Films with (100) faces: density of states near the Fermi level, work function and surface energy

The density of states near the Fermi level, work function and surface energy listed here for 9 films with (100) faces are calculated values (LDA, SIESTA).

| crystal | crystal structure | film | DOS within 0.2 eV of the Fermi level (states/eV per atom) | work function (eV) | surface energy (J/m²) |
|---|---|---|---|---|---|
| ZrHfAs4(100) | Pmn2_1 | 3.6 Å | 0.25 | 4.5 | 1.227 |
| Ag3Sn(100) | Pmmn | 7.2 Å | 0.28 | 4.6 | 1.048 |
| InAu3(100) | Pmmn | 9.4 Å | 0.39 | 5.2 | 1.188 |
| ZrPtSi2(100) | Pmn2_1 | 4.1 Å | 0.48 | 4.5 | 1.687 |
| NbWO4(100) | Cmmm | 3.5 Å | 0.56 | 6.1 | 1.861 |
| NiAs2(100) | Pnnm | 4.7 Å | 0.67 | 4.9 | 1.870 |
| TiGaSb(100) | Fdd2 | 5.3 Å | 0.80 | 4.5 | 0.976 |
| NbW(100) | Cmmm | 9.6 Å | 1.21 | 3.6 | 3.927 |
| FeCoNi(100) | C2/m | 17.8 Å | 1.44 | 5.1 | 2.826 |

NbWO4(100) has the largest work function in the table (6.1 eV), and NbW(100) has the smallest work function (3.6 eV). A plot of work function against density of states near the Fermi level for these crystals would show scatter rather than a trend.